For 7 crystals of space group P6_322 that contain nitrogen, the density, lattice parameter c and mean nearest-neighbour distance were computed at the MACE-MPA-0 level with MACE. The values are given in the table.

```
crystal  density (g/cm³)  c (Å)  mean nearest-neighbour distance (Å)
Co3N                8.41  4.216                                1.864
Ni3N                8.23  4.296                                1.875
Fe3N                7.37  4.318                                1.909
V3N                 5.91  4.559                                1.989
Mg3N                2.31  5.039                                2.175
Zr3C2N              6.78  5.545                                2.334
Zr3CN2              6.94  5.549                                2.322
```

The density ranged from 2.31 g/cm³ for Mg3N to 8.41 g/cm³ for Co3N. A higher density was, as a rule, accompanied by a smaller mean nearest-neighbour distance. The comparison of Zr3C2N with Mg3N ran counter to this: a density of 6.78 g/cm³ against 2.31 g/cm³ came with a mean nearest-neighbour distance of 2.334 Å against 2.175 Å, so the mean nearest-neighbour distance of Zr3C2N was larger. Zr3CN2 and V3N formed a further exception: the density of Zr3CN2 was higher (6.94 g/cm³ against 5.91 g/cm³), whereas its mean nearest-neighbour distance was larger (2.322 Å against 1.989 Å).